Films with (110) faces: surface energy, work function and density of states near the Fermi level

The surface energy, work function and density of states near the Fermi level of 11 films with (110) faces were obtained from PBEsol calculations run in VASP 6.6.1, and the results are tabulated here.

| crystal | crystal structure | film | surface energy (J/m²) | work function (eV) | DOS within 0.2 eV of the Fermi level (states/eV per atom) |
|---|---|---|---|---|---|
| PtS2(110) | Pa-3 | 10.3 Å | 0.4 | 5.48 | 0.571 |
| LiLu2Pt(110) | Heusler | 9.6 Å | 1.2 | 3.38 | 0.860 |
| TaVWSi6(110) | I4mm | 4.5 Å | 2.3 | 4.46 | 0.663 |
| Mn2ZnNi(110) | P4/mmm | 6.1 Å | 1.8 | 4.60 | 0.607 |
| MnZn(110) | CsCl type | 4.2 Å | 1.8 | 4.47 | 1.400 |
| Al2CoAg(110) | P4/mmm | 6.1 Å | 1.7 | 4.78 | 0.718 |
| Li2InAg(110) | F-43m | 9.2 Å | 0.8 | 3.95 | 0.300 |
| TaMo2SbN2(110) | P4mm | 6.5 Å | 1.2 | 4.58 | 0.495 |
| CrCo2Si(110) | Heusler | 5.9 Å | 2.4 | 4.80 | 1.161 |
| V2N(110) | I4_1/amd | 5.6 Å | 3.1 | 3.68 | 1.055 |
| InPb4Te5(110) | I4/mmm | 12.8 Å | 0.2 | 4.21 | 0.160 |

No clear relation between the density of states near the Fermi level and the work function was seen in this table. The calculated work function was largest for PtS2(110) (5.48 eV) and smallest for LiLu2Pt(110) (3.38 eV).